Results for films with (100) faces: density of states near the Fermi level and work function

With PBEsol in VASP, the density of states near the Fermi level and work function were calculated for 13 films with (100) faces, and the table collects the results. Structural relaxation had been carried out separately, with LDA.

| crystal | crystal structure | film | DOS within 0.2 eV of the Fermi level (states/eV per atom) | work function (eV) |
|---|---|---|---|---|
| CoGe(100) | C2/m | 5.6 Å | 0.80 | 4.520 |
| TiGe2(100) | Fddd | 6.2 Å | 0.87 | 4.084 |
| TaW(100) | Cmmm | 11.1 Å | 1.07 | 4.138 |
| CdGeTe2(100) | – | 12 Å, Cd at the surface | 0.32 | 4.597 |
| ZrTiN(100) | Pmn2_1 | 7.8 Å | 0.82 | 3.100 |
| Nb2W3Mo2(100) | C2/m | 4.9 Å | 1.35 | 3.991 |
| Nb2AsP(100) | Imm2 | 10.0 Å | 0.59 | 4.621 |
| WMoSi4(100) | C2/m | 15.6 Å | 0.29 | 4.496 |
| InAu3(100) | Pmmn | 9.4 Å | 0.40 | 4.936 |
| Ni6Pt(100) | C2/m | 14.9 Å | 1.62 | 4.819 |
| NiAs2(100) | Pnnm | 11.7 Å | 0.31 | 4.776 |
| Ta5VC6(100) | C2/m | 13.2 Å | 0.31 | 3.679 |
| Hf2Ta3(100) | C2/m | 13.8 Å | 1.18 | 3.420 |

The work function ranges from 3.100 eV for ZrTiN(100) to 4.936 eV for InAu3(100). No evident pattern links the work function to the density of states near the Fermi level among these crystals. Among the crystals, 3 contain tantalum. Their mean work function is 3.746 eV, that of the others 4.394 eV.